**Density and minimum optical phonon frequency of crystals of two elements from calculation**

Below are 12 crystals of two elements. Their density and minimum optical phonon frequency come from non-SCC DFTB calculations carried out in DFTB+ 25.1.

| crystal | density (g/cm³) | min. optical phonon at Γ (cm⁻¹) |
|---|---|---|
| SiO2 (P3_121) | 2.706 | 110.79 |
| SiO2 (rutile) | 4.446 | 209.60 |
| SiC (Amm2) | 2.939 | 252.82 |
| SiC (P6_3mc) | 3.158 | 202.74 |
| SiC2 (P3m1) | 3.151 | 252.32 |
| SiO2 (Pa-3) | 4.760 | 371.07 |
| Si3N4 (P6_3/m) | 3.180 | 132.54 |
| SiO2 (P6_3/mmc) | 2.051 | -104.65 |
| SiC (wurtzite) | 3.153 | 273.94 |
| SiO2 (P3_221) | 2.705 | 110.78 |
| SiO2 (Fd-3m) | 2.051 | -103.14 |
| SiC2 (P-3m1) | 3.091 | 225.99 |

Comparing any two crystals, the one with the higher minimum optical phonon frequency usually has the higher density too. SiC (Amm2) and Si3N4 go against this tendency: SiC (Amm2) has the higher minimum optical phonon frequency (252.82 cm⁻¹ against 132.54 cm⁻¹), yet its density, 2.939 g/cm³, is lower than that of Si3N4, 3.180 g/cm³. SiC (wurtzite) and SiO2 (rutile) form a further exception: SiC (wurtzite) has the higher minimum optical phonon frequency (273.94 cm⁻¹ against 209.60 cm⁻¹), yet its density of 3.153 g/cm³ is lower than the 4.446 g/cm³ of SiO2 (rutile). The minimum optical phonon frequency ranges from -104.65 cm⁻¹ for SiO2 (P6_3/mmc) to 371.07 cm⁻¹ for SiO2 (Pa-3). A mean minimum optical phonon frequency of 241.56 cm⁻¹ holds for the 5 crystals that contain carbon, against 103.86 cm⁻¹ for the rest. Some frequencies in this table are negative. A negative entry marks an imaginary frequency, so the structure is not stable as given.